## Computed defect formation energy, density of states near the Fermi level, outward shift of the neighbours and maximum shift of a host atom for lead vacancies in crystals that contain lead

What follows is a table of 7 lead vacancies in crystals that contain lead with their defect formation energy, density of states near the Fermi level, outward shift of the neighbours and maximum shift of a host atom, each value calculated with PBE in VASP.

| crystal | crystal structure | defect | defect formation energy (eV) | DOS within 0.4 eV of the Fermi level (states/eV per atom) | mean outward shift of neighbours (Å) | max. shift of a host atom (Å) |
|---|---|---|---|---|---|---|
| Sr2GaIn2Pb | P3m1 | Pb vacancy, cell of 23 atoms | 0.614 | 0.525 | −0.6 | 0.642 |
| Pd2PbAs2 | P4/nmm | Pb vacancy, cell of 29 atoms | 0.811 | 0.484 | 0.0 | 0.096 |
| Au4PbBi | F-43m | Pb vacancy, cell of 23 atoms | 0.871 | 0.379 | −0.1 | 0.198 |
| AgPb | CsCl type | Pb vacancy, cell of 31 atoms | 0.611 | 0.369 | −0.5 | 0.537 |
| Au2PbP2 | Cmcm | Pb vacancy, cell of 29 atoms | 0.515 | 0.343 | 0.0 | 0.054 |
| GePb | zinc blende | Pb vacancy, cell of 31 atoms | 0.606 | 0.327 | −0.9 | 3.145 |
| TiTaPb2O6 | P4/mmm | Pb vacancy, cell of 29 atoms | −1.524 | 0.154 | 0.0 | 0.254 |

The defect formation energy follows the density of states near the Fermi level fairly well, in the sense that crystals whose density of states near the Fermi level is higher mostly have a higher defect formation energy too. An example that does not follow the pattern is the Pb vacancy in Sr2GaIn2Pb, whose density of states near the Fermi level of 0.525 states/eV per atom exceeds the 0.379 states/eV per atom of the Pb vacancy in Au4PbBi, while the defect formation energy of the Pb vacancy in Sr2GaIn2Pb (0.614 eV) is lower than that of the Pb vacancy in Au4PbBi (0.871 eV). No crystal in the table has a defect formation energy above that of the Pb vacancy in Au4PbBi, which is 0.871 eV, or below that of the Pb vacancy in TiTaPb2O6, which is −1.524 eV. The defects considered are neutral, and the energies are for exchanging atoms with the pure elements.